For 16 crystals that contain cadmium, the density, formation energy and mean nearest-neighbour distance were computed with MACE 0.3.16 using MACE-MPA-0. The values are collected in the table below. As for the mean atomic mass, it follows from the formula alone and is not a product of the calculations.

```
crystal       structure  density (g/cm³)  formation energy (eV/atom)  mean atomic mass (u)  mean nearest-neighbour distance (Å)
CdPb3        Cu3Au type            10.27                      0.0331                 183.5                                3.475
CdPtRhBi          F-43m            13.33                     -0.0713                 154.8                                2.926
ZrCd             P4/nmm             7.57                     -0.1250                 101.8                                3.128
HgCdTe2            Ima2             6.39                     -0.3406                 142.1                                2.878
MgCdHg8Se10        P3m1             6.87                     -0.3571                 126.6                                2.699
CdPbTe2            C2/m             7.46                     -0.3605                 143.7                                3.127
GdCdHg         P6_3/mmc            10.39                     -0.4013                 156.8                                3.033
ZnCd4Te5           Imm2             5.43                     -0.4877                 115.3                                2.803
BaCdPt            P-6m2             8.35                     -0.5737                 148.3                                3.018
Cd4SeS3            Amm2             4.76                     -0.6389                  78.1                                2.590
SrCd2IrO6         Fm-3m             6.42                     -1.0886                  60.1                                2.168
MgZnCd4O6          P3m1             5.71                     -1.4457                  52.9                                2.103
Mg2Cd2SO3        P4/mmm             5.24                     -1.4946                  44.2                                2.258
Y2CdS4           spinel             3.82                     -1.6832                  59.8                                2.644
MgZnCdO3             Cm             5.03                     -1.7984                  41.7                                2.026
CdTiO3              R32             5.67                     -2.3411                  41.7                                2.030
```

Within this set, CdPb3 shows the largest mean nearest-neighbour distance and MgZnCdO3 the smallest. Where the mean atomic mass is higher, the mean nearest-neighbour distance is usually larger too. Counter to this trend, the mean atomic mass of CdPtRhBi (154.8 u) is higher than that of ZrCd (101.8 u), and yet the mean nearest-neighbour distance of CdPtRhBi (2.926 Å) is smaller than that of ZrCd (3.128 Å).